Crystals of space group C2: lattice parameter c, volume per atom and density

Below are the lattice parameter c, volume per atom and density of 13 crystals of space group C2. All values were calculated with vdW-DF-cx, using SIESTA.

| crystal | c (Å) | volume per atom (Å³) | density (g/cm³) |
|---|---|---|---|
| Ba3CaPd2O6 | 5.488 | 16.331 | 6.447 |
| TaVSi2Ge2 | 4.953 | 14.678 | 8.170 |
| FeNiP2S6 | 6.497 | 18.370 | 3.334 |
| MnNiP2S6 | 6.597 | 18.927 | 3.228 |
| HfTaSi2Ge2 | 5.102 | 16.065 | 9.662 |
| GaIn2Sb2As | 7.028 | 25.349 | 6.745 |
| Cd4IN6Cl | 5.718 | 14.464 | 6.659 |
| Zr2Hf2TiWN6 | 5.460 | 11.111 | 10.651 |
| ZrTaSi2Ge2 | 5.121 | 16.230 | 8.076 |
| SeS | 6.900 | 22.538 | 4.090 |
| Cd4P6ICl | 7.451 | 22.557 | 4.894 |
| Zn2Sn2As3P | 5.848 | 25.327 | 5.113 |
| Zn2Pb2As3P | 5.924 | 26.656 | 6.237 |

The density tends to fall as the lattice parameter c rises. An exception: GaIn2Sb2As, with a larger lattice parameter c than Zn2Sn2As3P (7.028 Å against 5.848 Å), has a density of 6.745 g/cm³, which is higher than the 5.113 g/cm³ of Zn2Sn2As3P. Averaged over the 3 crystals that contain germanium, the lattice parameter c is 5.059 Å. Averaged over the others, it is 6.291 Å.